Listed below are 14 crystals that contain caesium, each with its band gap and formation energy, all calculated with WC as implemented in SIESTA. It is generally found that WC yields band gaps smaller than those measured.

| crystal | band gap (eV) | formation energy (eV/atom) |
|---|---|---|
| Cs4NiPdBi4 (C2/m) | 0.000 | -0.371 |
| Cs4NiPdSb4 (C2/m) | 0.349 | -0.482 |
| Cs4NiPdAs4 (C2/m) | 0.420 | -0.562 |
| CsSnI3 (cubic perovskite) | 0.217 | -1.223 |
| Cs2CuSbBr6 (P4/mmm) | 0.000 | -1.255 |
| Cs2CuBiBr6 (P4/mmm) | 0.000 | -1.275 |
| Cs2LiAlI6 (P4/mmm) | 0.000 | -1.522 |
| Cs2IBr (Heusler) | 4.192 | -2.024 |
| CsBr (P6_3/mmc) | 4.649 | -2.067 |
| CsBr (rock salt) | 4.596 | -2.134 |
| CsBr (CsCl type) | 4.681 | -2.135 |
| Cs2BrCl (Heusler) | 4.926 | -2.177 |
| Cs2LiLuCl6 (R-3m) | 5.127 | -2.309 |
| Cs2BrF (Heusler) | 4.867 | -2.320 |

The formation energy ranges from -2.320 eV/atom for Cs2BrF to -0.371 eV/atom for Cs4NiPdBi4. In general, the formation energy decreases as the band gap increases, although the correspondence is not strict. Cs4NiPdAs4 departs from this trend. Its band gap is larger than that of Cs2LiAlI6 (0.420 eV against 0.000 eV), yet its formation energy is higher (-0.562 eV/atom against -1.522 eV/atom). The comparison of Cs4NiPdSb4 with Cs2CuBiBr6 likewise departs from the trend. Here Cs4NiPdSb4 exhibits the larger band gap (0.349 eV versus 0.000 eV), yet its formation energy of -0.482 eV/atom is higher than the -1.275 eV/atom found for Cs2CuBiBr6. A regular increase in the formation energy is seen when a single element is replaced by heavier members of its group: Cs4NiPdAs4 -0.562 eV/atom, Cs4NiPdSb4 -0.482 eV/atom, Cs4NiPdBi4 -0.371 eV/atom. Separating out the 3 crystals that contain palladium gives a mean formation energy of -0.472 eV/atom for this group and -1.858 eV/atom for the others.